**Worked example: band gap and volume per atom of crystals of space group Cm that contain iodine**

This exercise uses 7 crystals of space group Cm that contain iodine. Their band gap and volume per atom come from calculations with rev-vdW-DF2 in VASP.

```
crystal      band gap (eV)  volume per atom (Å³)
In4Se2SI              0.00                 29.56
Cd2Si2Sb3I3           0.00                 29.49
Be2IBr3               4.68                 28.33
Cd2Si2As3I3           0.00                 26.85
MnNiI2Cl2             0.00                 25.72
Cd2Si2P3I3            0.00                 25.05
I3ClF12               1.15                 16.74
```

The band gap and the volume per atom show no clear relation in this table. The series Cd2Si2P3I3 25.05 Å³, Cd2Si2As3I3 26.85 Å³, Cd2Si2Sb3I3 29.49 Å³ changes one element down a group. The volume per atom increases at each step. The volume per atom ranges from 16.74 Å³ for I3ClF12 to 29.56 Å³ for In4Se2SI.